Calculated band gaps of crystals that contain iodine

Calculations with PBE+D4 in the unnamed plane-wave code yield the band gaps of 8 crystals that contain iodine, which the table collects. The mean atomic mass is not a result of the calculations but follows directly from the formula.

```
crystal,structure,mean atomic mass (u),band gap (eV)
AuI,P4_2/ncm,162,1.30
PbI2,R-3m,154,2.19
PbI2,P3m1,154,2.18
CsPbI3,cubic perovskite,144,1.34
CsI,zinc blende,130,3.72
CsI,rock salt,130,3.91
CsSnI3,cubic perovskite,126,0.26
InI,Cmcm,121,1.22
```

The table shows no clear relation between band gap and mean atomic mass. The band gap ranges from 0.26 eV for CsSnI3 to 3.91 eV for CsI (rock salt).